# The Debye temperature and minimum direct gap of crystals that contain aluminium from calculation

We calculated the Debye temperature and minimum direct gap of 14 crystals that contain aluminium with PBE+D3, using CP2K 2026.2, and collected the results in the table below. The mean atomic mass was not a result of the calculations but followed from the chemical formula.

| crystal | elastic Debye temperature (K) | mean atomic mass (u) | minimum direct gap (eV) |
|---|---|---|---|
| AlInCu2Te4 (I-4) | 208 | 97 | 0.437 |
| InAlSb2 (R3m) | 232 | 96 | 0.302 |
| Al3InSb2As2 (Pmm2) | 291 | 74 | 0.392 |
| Al2Ga3Sb3P2 (Imm2) | 320 | 69 | 0.318 |
| Al3Sb2As (I-4m2) | 315 | 67 | 1.022 |
| AlGa2As2P (I-4m2) | 376 | 58 | 1.155 |
| Al4Sb2AsP (Pm) | 352 | 57 | 0.793 |
| Al4SbAs3 (Amm2) | 358 | 57 | 0.836 |
| Al4SbAs3 (P-43m) | 358 | 57 | 0.822 |
| AlGaIn2S6 (R3) | 304 | 52 | 1.016 |
| Al3SbAsP (P3m1) | 376 | 51 | 0.638 |
| AlInP2 (R3m) | 375 | 51 | 1.488 |
| Al2AsP (R3m) | 453 | 40 | 2.155 |
| GaAlN2 (P4/mmm) | 893 | 31 | 2.088 |

The extremes of the Debye temperature were 893 K for GaAlN2 and 208 K for AlInCu2Te4. Across the table, the mean atomic mass mostly decreased where the Debye temperature increased. The tendency did not hold for AlGa2As2P compared with AlGaIn2S6: with a higher Debye temperature (376 K against 304 K), AlGa2As2P had a higher mean atomic mass, 58 u against 52 u. For the 4 crystals that contain gallium, the mean Debye temperature came to 473 K. For the remaining crystals it came to 332 K.